For 13 crystals that contain tungsten we list here the mean nearest-neighbour distance and density, which were obtained from calculations with HSE06, carried out in the unnamed code. Unlike the other columns, the mean atomic mass requires no calculation of this kind, since it is fixed by the formula alone.

| crystal | structure | mean nearest-neighbour distance (Å) | density (g/cm³) | mean atomic mass (u) |
|---|---|---|---|---|
| TiNbAl12W2 | Pmmm | 2.680 | 5.685 | 52.01 |
| ScWO4 | Cmmm | 1.965 | 7.046 | 48.80 |
| LaWO4 | Cmmm | 2.018 | 7.466 | 64.46 |
| AlWO4 | Cmmm | 1.896 | 7.726 | 45.80 |
| ErWO4 | Cmmm | 1.993 | 8.943 | 69.18 |
| TaWMo2Si4Ge4 | Imm2 | 2.639 | 9.248 | 79.96 |
| WMoSi2Ge2 | Amm2 | 2.610 | 9.455 | 80.20 |
| WSi2 | I4/mmm | 2.581 | 9.943 | 80.00 |
| WMoN2 | P-6m2 | 2.157 | 12.820 | 76.95 |
| TiW3 | Fm-3m | 2.733 | 15.837 | 149.85 |
| VW3 | Fm-3m | 2.697 | 16.569 | 150.62 |
| HfW2 | cubic Laves | 2.836 | 16.626 | 182.06 |
| W3Mo | Fm-3m | 2.735 | 17.067 | 161.87 |

A tendency can be seen between the two properties, in that a higher mean atomic mass usually comes with a higher density. A departure from this tendency is seen for TiNbAl12W2 and AlWO4. Of the two, TiNbAl12W2 has the higher mean atomic mass, 52.01 u compared with 45.80 u, whereas its density, 5.685 g/cm³, is lower than the 7.726 g/cm³ of AlWO4. The comparison between TiNbAl12W2 and AlWO4 shows that heavier atoms do not by themselves mean a higher density. Each atom in TiNbAl12W2 occupies 15.19 Å³, in AlWO4 only 9.84 Å³, and since density is mean atomic mass divided by volume per atom, this larger volume makes TiNbAl12W2 the less dense of the two. Among the 4 crystals that contain oxygen, the density is 7.795 g/cm³ on average, while the remaining crystals give a mean of 12.583 g/cm³. Among these crystals the density is highest for W3Mo, at 17.067 g/cm³, and lowest for TiNbAl12W2, at 5.685 g/cm³.